### Computed outward shift of the neighbours and maximum shift of a host atom for a set of point defects in crystals that contain antimony

This entry collects outward shift of the neighbours and maximum shift of a host atom for 10 point defects in crystals that contain antimony. The values come from PBEsol calculations carried out in VASP.

| crystal | crystal structure | defect | mean outward shift of neighbours (Å) | max. shift of a host atom (Å) |
|---|---|---|---|---|
| Sb4Te3Se3 | P-1 | Sb vacancy (next to 2 Se and 4 Te), cell of 29 atoms | 0.0 | 0.2 |
| Li3Sb | Fm-3m | Sb vacancy, cell of 63 atoms | −0.1 | 0.2 |
| InAlSb2 | P-4m2 | In-on-Al antisite, cell of 32 atoms | 0.1 | 0.1 |
| Al5InSb6 | Pm | Sb vacancy (site 5 of 6), cell of 23 atoms | −0.2 | 0.8 |
| BiSb3Te6 | – | Sb-on-Te antisite (site 4 of 6), sheet, cell of 20 atoms | −0.1 | 0.1 |
| Al6Sb3As2P | P31m | As vacancy, cell of 35 atoms | −0.4 | 1.3 |
| SbTeCl | – | Sb vacancy, sheet, cell of 35 atoms | −0.1 | 0.7 |
| PdSb2 | Pa-3 | Sb-on-Pd antisite, cell of 24 atoms | 0.2 | 0.2 |
| SrCd2Sb2 | P-3m1 | Sb vacancy, cell of 29 atoms | −0.2 | 0.5 |
| Zr3Ni3Sb4 | I-43d | Ni-on-Zr antisite, cell of 40 atoms | 0.0 | 0.3 |

On the whole, the maximum shift of a host atom tends to be smaller where the outward shift of the neighbours is larger. The Sb vacancy in Sb4Te3Se3 does not follow this pattern: its outward shift of the neighbours is larger than that of the Sb-on-Te antisite in BiSb3Te6 (0.0 Å against −0.1 Å), yet its maximum shift of a host atom is larger (0.2 Å against 0.1 Å). Comparing the Ni-on-Zr antisite in Zr3Ni3Sb4 with the Sb vacancy in Li3Sb gives a further exception. Although the outward shift of the neighbours is larger for the Ni-on-Zr antisite in Zr3Ni3Sb4 (0.0 Å) than for the Sb vacancy in Li3Sb (−0.1 Å), the maximum shift of a host atom of the Ni-on-Zr antisite in Zr3Ni3Sb4 (0.3 Å) is larger than that of the Sb vacancy in Li3Sb (0.2 Å). The outward shift of the neighbours is largest for the Sb-on-Pd antisite in PdSb2, at 0.2 Å, and smallest for the As vacancy in Al6Sb3As2P, at −0.4 Å.